# Films with (110) faces and their ionisation energy, minimum direct gap and electron affinity

The following table holds calculated ionisation energy, minimum direct gap and electron affinity for 6 films with (110) faces. PySCF was used with PW91 for all of them. Before these calculations, all structures were relaxed with PBE.

\begin{tabular}{lrrrrr}
\hline
crystal & crystal structure & film & ionisation energy (eV) & minimum direct gap (eV) & electron affinity (eV) \\
\hline
SnSe2(110) & I-42d & 8.9 Å & 6.148 & 1.3 & 4.91 \\
InCuSe2(110) & I-42d & 6.2 Å & 5.200 & 1.0 & 4.33 \\
AlSb(110) & zinc blende & 11.0 Å & 4.842 & 1.2 & 4.26 \\
CdTe(110) & zinc blende & 14.0 Å & 5.287 & 1.2 & 4.06 \\
SnPbTe2(110) & P4/mmm & 19.4 Å & 4.404 & 0.7 & 3.73 \\
Rb2BrCl(110) & P4/mmm & 11.6 Å & 5.436 & 3.8 & 1.64 \\
\hline
\end{tabular}

No crystal in the table has a minimum direct gap above that of Rb2BrCl(110), which is 3.8 eV. No crystal has one below that of SnPbTe2(110), which is 0.7 eV. As a rule, a higher ionisation energy goes with a larger minimum direct gap in this table. The tendency does not hold for SnSe2(110) and Rb2BrCl(110). The ionisation energy of SnSe2(110) is 6.148 eV, that of Rb2BrCl(110) is 5.436 eV. The minimum direct gap of SnSe2(110) is 1.3 eV, that of Rb2BrCl(110) is 3.8 eV, so it is smaller for SnSe2(110).